### Computed volume per atom and density of states near the Fermi level for a set of crystals of space group P3m1 that contain selenium

Using GPAW, we computed the volume per atom and density of states near the Fermi level of 7 crystals of space group P3m1 that contain selenium at the PBE+D3(BJ) level. The results are listed in the table.

```json
[
  {"crystal": "Zr2Te2SeS", "volume per atom (Å³)": 25.7, "DOS within 0.2 eV of the Fermi level (states/eV per atom)": 0.22},
  {"crystal": "GaAuSb2Se5", "volume per atom (Å³)": 23.2, "DOS within 0.2 eV of the Fermi level (states/eV per atom)": 0.22},
  {"crystal": "Li2Ga2TeSe3", "volume per atom (Å³)": 23.0, "DOS within 0.2 eV of the Fermi level (states/eV per atom)": 0.36},
  {"crystal": "TaMoTe2Se2", "volume per atom (Å³)": 22.7, "DOS within 0.2 eV of the Fermi level (states/eV per atom)": 0.54},
  {"crystal": "HfTaSe3S", "volume per atom (Å³)": 21.8, "DOS within 0.2 eV of the Fermi level (states/eV per atom)": 0.42},
  {"crystal": "TiSnSeS3", "volume per atom (Å³)": 21.0, "DOS within 0.2 eV of the Fermi level (states/eV per atom)": 0.61},
  {"crystal": "Pd3TeSe5", "volume per atom (Å³)": 20.0, "DOS within 0.2 eV of the Fermi level (states/eV per atom)": 0.43}
]
```

- The density of states near the Fermi level and the volume per atom are inversely correlated: where the density of states near the Fermi level is higher, the volume per atom is usually smaller.
- Comparing TaMoTe2Se2 and HfTaSe3S shows a deviation from this behaviour, since TaMoTe2Se2 combines a higher density of states near the Fermi level (0.54 states/eV per atom against 0.42 states/eV per atom) with a volume per atom that is larger (22.7 Å³ against 21.8 Å³).
- The volume per atom ranges from 20.0 Å³ for Pd3TeSe5 to 25.7 Å³ for Zr2Te2SeS.